**Calculated formation energy, volume per atom and density of crystals of space group P-31m**

Below you will find 9 crystals of space group P-31m, together with their formation energy, volume per atom and density. These numbers were calculated using Quantum ESPRESSO and LDA. The mean atomic mass is included for comparison. It follows from the formula rather than from the calculations.

| crystal | mean atomic mass (u) | formation energy (eV/atom) | volume per atom (Å³) | density (g/cm³) |
|---|---|---|---|---|
| Zr10SiSb6As | 97 | -0.931 | 20.05 | 8.031 |
| Ti2N | 37 | -1.602 | 11.62 | 5.226 |
| Ta2N | 125 | -1.253 | 12.76 | 16.308 |
| Nb2N | 67 | -1.233 | 12.97 | 8.530 |
| CdAs2O6 | 40 | -1.518 | 10.92 | 6.051 |
| SrPt2O6 | 64 | -1.351 | 13.42 | 7.887 |
| V6PN2 | 41 | -0.906 | 11.34 | 5.934 |
| CdP2O6 | 30 | -2.237 | 9.48 | 5.263 |
| Mo2N | 69 | -0.591 | 11.80 | 9.656 |

Of the crystals in the table, Mo2N has the highest formation energy, at -0.591 eV/atom, and CdP2O6 has the lowest, at -2.237 eV/atom. The mean atomic mass and the formation energy tend to rise together in this table, although not without exception. Compared with V6PN2, Ta2N has the higher mean atomic mass (125 u against 41 u), yet its formation energy of -1.253 eV/atom is lower than the -0.906 eV/atom of V6PN2.